# Results for crystals that contain gallium: volume per atom, maximum zone-centre phonon frequency without LO shift, bulk modulus and transverse speed of sound

I ran MACE-MPA-0 calculations in MACE 0.3.16 for 13 crystals that contain gallium, and the table gives their volume per atom, maximum zone-centre phonon frequency without LO shift, bulk modulus and transverse speed of sound.

| crystal | structure | volume per atom (Å³) | max. phonon at Γ, no LO shift (cm⁻¹) | bulk modulus (GPa) | transverse speed of sound (km/s) |
|---|---|---|---|---|---|
| ScGaSi2O7 | C2 | 11.21 | 1086 | 152.35 | 4.22 |
| Y2Al3GaN6 | Cm | 13.11 | 714 | 144.71 | 3.64 |
| YAl2GaN4 | Cm | 12.77 | 690 | 149.36 | 3.57 |
| Mg3AlGaO6 | R3m | 11.27 | 648 | 147.78 | 3.45 |
| AlGaPN | R3m | 15.89 | 591 | 88.45 | 3.40 |
| AlGaCu2O4 | P2/m | 10.89 | 670 | 147.76 | 3.39 |
| Li2GaInO4 | P2/m | 10.23 | 539 | 106.80 | 3.33 |
| GaInCu2O4 | P-3m1 | 12.95 | 658 | 129.01 | 2.70 |
| Ga3InAsN3 | Amm2 | 15.28 | 500 | 90.60 | 2.49 |
| Ga2CdO4 | I-4 | 15.07 | 678 | 71.40 | 2.37 |
| Ga3In2As5 | Imm2 | 26.11 | 239 | 55.87 | 2.21 |
| GaInTeS | Pm | 30.98 | 307 | 23.35 | 1.49 |
| Ga3In5Ir4 | P-43m | 20.40 | 182 | 99.80 | 0.97 |

- The highest maximum zone-centre phonon frequency without LO shift in the table belongs to ScGaSi2O7 (1086 cm⁻¹), the lowest to Ga3In5Ir4 (182 cm⁻¹).
- The transverse speed of sound and the maximum zone-centre phonon frequency without LO shift tend to move together in this set: crystals with a higher transverse speed of sound usually have a higher maximum zone-centre phonon frequency without LO shift.
- The tendency does not hold for AlGaPN and Ga2CdO4. With 3.40 km/s against 2.37 km/s, AlGaPN has the higher transverse speed of sound, but its maximum zone-centre phonon frequency without LO shift, 591 cm⁻¹, is lower than that of Ga2CdO4, 678 cm⁻¹.
- I split the table into the 6 crystals that contain indium and the others. The mean maximum zone-centre phonon frequency without LO shift is 404 cm⁻¹ in the first group and 725 cm⁻¹ in the second.